I have now computed minimum optical phonon frequency and mean nearest-neighbour distance for 15 crystals that contain fluorine with PET-MAD-S 1.6, running UPET, and the results are collected in the following table.

| crystal | structure | min. optical phonon at Γ (cm⁻¹) | mean nearest-neighbour distance (Å) |
|---|---|---|---|
| BaSiF6 | P2/m | -508 | 1.98 |
| AuAsF4 | Cmmm | -279 | 2.10 |
| La2BrNF2 | P-6m2 | -190 | 2.54 |
| AlCdS2F | P4/mmm | -185 | 2.26 |
| NaGaF4 | R-3m | -111 | 2.02 |
| Tl2HgBiF6 | Fm-3m | -103 | 2.48 |
| InBSF4 | F-43m | -75 | 1.84 |
| Na3ScBr4F2 | I4/mmm | -56 | 2.43 |
| Rb2ClF | P4/mmm | -54 | 3.12 |
| K3ScCl4F2 | I4/mmm | -43 | 2.45 |
| Cs2GaTlI3F3 | R3m | -42 | 2.71 |
| KNaGeF6 | F-43m | 46 | 1.97 |
| Rb4TaGaF12 | P-3m1 | 47 | 2.10 |
| ScF3 | ReO3 type | 137 | 2.02 |
| LiF | wurtzite | 152 | 1.86 |

Among these results, InBSF4 has the smallest mean nearest-neighbour distance (1.84 Å) and Rb2ClF the largest mean nearest-neighbour distance (3.12 Å). As far as these results go, there is no clear link between minimum optical phonon frequency and mean nearest-neighbour distance. I have written imaginary phonon frequencies as negative numbers in this table, so any negative value marks a structure that is not stable in this form.